This memo covers 9 films with (100) faces. For each one the table gives mean nearest-neighbour distance and surface energy, as calculated with PET-MAD-S 1.6 in UPET.

\begin{tabular}{lrrrr}
\hline
crystal & crystal structure & film & mean nearest-neighbour distance (Å) & surface energy (J/m²) \\
\hline
TaNbN(100) & P4/nmm & 7.8 Å & 2.133 & 2.861 \\
SiGeO4(100) & Pmn2\_1 & 7.0 Å & 1.756 & 2.510 \\
Cr3GeN(100) & P-42\_1m & 10.6 Å & 1.993 & 2.400 \\
ZrPtSi2(100) & Pmn2\_1 & 8.2 Å & 2.524 & 1.488 \\
ZnSnO3(100) & C2/m & 6.3 Å & 1.953 & 0.718 \\
Ga2TeS2(100) & I4\_1md & 14.5 Å & 2.358 & 0.603 \\
PbS2(100) & I4/mcm & 9.1 Å & 2.375 & 0.378 \\
Pb5Te4Se(100) & C2/m & 13.2 Å & 3.016 & 0.332 \\
InTe(100) & I4/mcm & 8.6 Å & 2.971 & 0.152 \\
\hline
\end{tabular}

Sorting by surface energy mostly sorts by mean nearest-neighbour distance in reverse: crystals with a higher surface energy generally show a smaller mean nearest-neighbour distance. TaNbN(100) and ZnSnO3(100) are a case where it does not hold. TaNbN(100) has 2.861 J/m² for surface energy and ZnSnO3(100) has 0.718 J/m², yet the mean nearest-neighbour distance of TaNbN(100) is larger, at 2.133 Å against 1.953 Å. The largest mean nearest-neighbour distance in the table belongs to Pb5Te4Se(100), at 3.016 Å, and the smallest to SiGeO4(100), at 1.756 Å.